## Calculated band gap, volume per atom, formation energy and elastic constant C12 of crystals that contain sulfur

We start with a table of 10 crystals that contain sulfur. Its columns show the band gap, volume per atom, formation energy and elastic constant C12, each calculated with VASP at the PBEsol level. With PBEsol, calculated band gaps usually come out smaller than the measured values.

```
crystal    structure  band gap (eV)  volume per atom (Å³)  formation energy (eV/atom)  C12 (GPa)
Li6SeS2       I4/mmm           2.99                15.864                      −1.321       17.8
Mg2SnS3        P-3m1           0.93                19.625                      −1.092       43.2
BaAgSF        P4/nmm           1.47                20.133                      −2.085       34.8
Na2Li2SeS        R3m           2.60                20.729                      −1.110       23.1
KMnAuS2        I-4m2           0.15                21.583                      −0.533       25.9
Y4As2S3        P-6m2           0.00                24.602                      −1.655       60.9
CaYSbS        P4/mmm           0.00                26.084                      −1.581       58.6
WS3           P6/mmm           0.00                27.270                      −0.061       38.3
Hg5TeSeS3        R3m           0.00                27.919                      −0.149       46.0
Tl4SnS4        P-43m           0.97                28.545                      −0.288       23.9
```

Broadly speaking, where the elastic constant C12 is higher, the band gap is smaller. Not every pair follows this. The band gap of Mg2SnS3 (0.93 eV) is larger than that of KMnAuS2 (0.15 eV), even though Mg2SnS3 has a higher elastic constant C12, 43.2 GPa against 25.9 GPa. Of the crystals in the table, Y4As2S3 has the highest elastic constant C12, at 60.9 GPa, and Li6SeS2 has the lowest, at 17.8 GPa.